The distance to the site's neighbours, change in volume per atom, substitution energy and gap between filled and empty levels shown here for 15 sulfur-doped crystals were obtained by calculation, with rev-vdW-DF2 as the method and VASP 6.6.1 as the program.

| crystal | crystal structure | defect | mean distance to neighbours (Å) | change in volume (%) | substitution energy (eV) | gap between filled and empty levels (eV) |
|---|---|---|---|---|---|---|
| Mo2Te3Se | P3m1 | S-doped, cell of 24 atoms | 2.44 | -0.788 | -0.38 | 0.5 |
| AlBN2 | Cm | S-doped, cell of 36 atoms | 1.79 | 5.237 | 3.14 | 0.0 |
| InI | Cmcm | S-doped, cell of 24 atoms | 2.88 | -5.025 | 1.18 | 0.0 |
| MoSe2 | R3m | S-doped, cell of 36 atoms | 2.41 | -0.467 | -0.52 | 0.8 |
| BiSbTeSe2 | Cm | S-doped, cell of 30 atoms | 2.75 | -0.509 | -0.06 | 0.3 |
| WMoTe3Se | P3m1 | S-doped, cell of 24 atoms | 2.44 | -0.710 | -0.38 | 0.5 |
| W3MoSe8 | P-6m2 | S-doped, cell of 36 atoms | 2.42 | -0.514 | -0.61 | 0.9 |
| H6C6Br3N | P2_1/m | S-doped, cell of 32 atoms | 1.71 | -1.440 | 1.29 | 0.4 |
| AlSe | P-6m2 | S-doped, cell of 32 atoms | 2.35 | -0.804 | -0.50 | 1.2 |
| Mo4Te5Se3 | Pm | S-doped, cell of 24 atoms | 2.44 | -0.787 | -0.40 | 0.5 |
| BiSeI | Pnma | S-doped, cell of 24 atoms | 2.77 | -1.555 | 1.85 | 0.0 |
| MoTe2 | P6_3/mmc | S-doped, cell of 24 atoms | 2.43 | -1.480 | -0.99 | 0.7 |
| WMoTe2Se2 | P3m1 | S-doped, cell of 24 atoms | 2.43 | -0.761 | -0.44 | 0.7 |
| Ge2SnTe2Se | P3m1 | S-doped, cell of 24 atoms | 2.85 | -0.826 | -0.07 | 0.3 |
| Sb4Te5Se | R3m | S-doped, cell of 40 atoms | 2.74 | -0.433 | -0.03 | 0.2 |

If we separate out the 7 crystals that contain molybdenum, their mean gap between filled and empty levels is 0.7 eV, against 0.3 eV for the rest. If we compare the gap between filled and empty levels with the substitution energy, the one generally rises as the other falls, though not in every case. The tendency does not always hold. For S-doped AlSe the gap between filled and empty levels is 1.2 eV, for S-doped MoTe2 it is 0.7 eV. The substitution energy of S-doped AlSe is -0.50 eV, which is higher than the -0.99 eV of S-doped MoTe2. A second exception concerns S-doped H6C6Br3N and S-doped Sb4Te5Se. S-doped H6C6Br3N has the larger gap between filled and empty levels, 0.4 eV against 0.2 eV, yet its substitution energy is higher than that of S-doped Sb4Te5Se, 1.29 eV against -0.03 eV.

The defects carry no charge, and the energies assume that atoms are exchanged with the pure elements.